The table lists density of states near the Fermi level, net spin moment per atom and degree of spin polarisation near the Fermi level for 9 crystals that contain lanthanum, calculated with LDA in CP2K 2026.2. Before this step, each structure was relaxed with PBE. The mass column is derived from the formula alone.

<table>
<tr><th>crystal</th><th>DOS within 0.2 eV of the Fermi level (states/eV per atom)</th><th>net moment per atom (μB)</th><th>mean atomic mass (u)</th><th>degree of spin polarisation (%)</th></tr>
<tr><td>LaMnCrGe2 (I-4m2)</td><td>1.200</td><td>0.560</td><td>78.2</td><td>7.18</td></tr>
<tr><td>LaCrO3 (P6_3/mmc)</td><td>0.656</td><td>0.600</td><td>47.8</td><td>100.00</td></tr>
<tr><td>KLaCr2O6 (P4/mmm)</td><td>0.512</td><td>0.400</td><td>37.8</td><td>99.43</td></tr>
<tr><td>LaMnCuGe2 (I-4m2)</td><td>0.489</td><td>0.722</td><td>80.5</td><td>31.57</td></tr>
<tr><td>LaYFe2O6 (P4/mmm)</td><td>0.465</td><td>0.595</td><td>43.5</td><td>53.77</td></tr>
<tr><td>LaMnTlMoO6 (F-43m)</td><td>0.346</td><td>0.373</td><td>59.0</td><td>8.54</td></tr>
<tr><td>LaYMnO4 (I4mm)</td><td>0.345</td><td>0.540</td><td>49.5</td><td>55.13</td></tr>
<tr><td>La2TiFeO6 (P4/mmm)</td><td>0.298</td><td>0.338</td><td>47.8</td><td>41.02</td></tr>
<tr><td>La2MnFeO6 (Fm-3m)</td><td>0.247</td><td>0.700</td><td>48.5</td><td>99.13</td></tr>
</table>

Of all entries, LaMnCrGe2 shows the highest density of states near the Fermi level (1.200 states/eV per atom) and La2MnFeO6 the lowest (0.247 states/eV per atom). Density of states near the Fermi level and net spin moment per atom show no clear relation in this table. Compare LaMnTlMoO6 and LaYMnO4: density of states near the Fermi level nearly equal at 0.346 states/eV per atom and 0.345 states/eV per atom, net spin moment per atom well apart at 0.373 μB and 0.540 μB.